**Zirconium-doped crystals: maximum atomic spin moment, change in volume per atom and distance to the site's neighbours**

The table below contains 19 zirconium-doped crystals. For each of them it gives the maximum atomic spin moment, change in volume per atom and distance to the site's neighbours, which were calculated with PBE using VASP.

```
crystal    crystal structure                                                                defect  max. spin moment of an atom (μB)  change in volume (%)  mean distance to neighbours (Å)
ErYFe4                 F-43m                                            Zr-doped, cell of 24 atoms                              2.45                -1.022                           2.9967
YFe2             cubic Laves                                            Zr-doped, cell of 24 atoms                              1.95                -1.193                           3.0017
TiFeSb          half-Heusler                                            Zr-doped, cell of 24 atoms                              1.29                 1.413                           2.6399
LuF3                   P-3m1  Zr-doped, +1.2% biaxial strain in the (0001) plane, cell of 36 atoms                              0.77                 0.068                           2.2583
Al2O3                   R-3c                                            Zr-doped, cell of 40 atoms                              0.69                 3.538                           2.1428
LaYAl2O6                 R32                                            Zr-doped, cell of 40 atoms                              0.63                -0.218                           2.1971
Co3W                P6_3/mmc                                            Zr-doped, cell of 24 atoms                              0.48                 1.724                           2.6154
TiNbCo4                F-43m                                            Zr-doped, cell of 24 atoms                              0.45                 1.102                           2.8472
ScF3               ReO3 type                                            Zr-doped, cell of 32 atoms                              0.41                 1.830                           2.0547
TaCo2            cubic Laves                                            Zr-doped, cell of 24 atoms                              0.41                 1.055                           2.8600
Y2TaNbO8                  C2                                            Zr-doped, cell of 24 atoms                              0.31                -2.740                           2.2590
LaLuY2O6                P3m1                                            Zr-doped, cell of 30 atoms                              0.28                -1.011                           2.1681
ScNbO4                Pmc2_1                                            Zr-doped, cell of 24 atoms                              0.15                 2.109                           2.1755
LuTaO4                  P2/c                                            Zr-doped, cell of 24 atoms                              0.12                 1.645                           2.1211
LaVO4               I4_1/amd                                            Zr-doped, cell of 36 atoms                              0.11                 2.196                           1.9623
Li2TaNbO6                 R3                                            Zr-doped, cell of 40 atoms                              0.10                 1.351                           2.0976
LiTaO3                   R3c                                            Zr-doped, cell of 40 atoms                              0.07                 1.306                           2.0959
KNbO3                    R3m                                            Zr-doped, cell of 35 atoms                              0.07                 0.981                           2.0532
TiCrAlC               P6_3mc                                            Zr-doped, cell of 32 atoms                              0.00                 1.835                           2.2172
```

- Looking at the maximum atomic spin moment and the distance to the site's neighbours side by side, the two tend to rise together.
- Zr-doped ScF3 and Zr-doped TiCrAlC go against this tendency. The maximum atomic spin moment of Zr-doped ScF3 (0.41 μB) is larger than that of Zr-doped TiCrAlC (0.00 μB), yet its distance to the site's neighbours (2.0547 Å) is smaller than the distance to the site's neighbours of Zr-doped TiCrAlC (2.2172 Å).
- The largest maximum atomic spin moment in the table belongs to Zr-doped ErYFe4, at 2.45 μB. The smallest belongs to Zr-doped TiCrAlC, at 0.00 μB.
- Averaged over the 3 crystals that contain iron, the maximum atomic spin moment is 1.90 μB. For the remaining crystals the mean is 0.32 μB.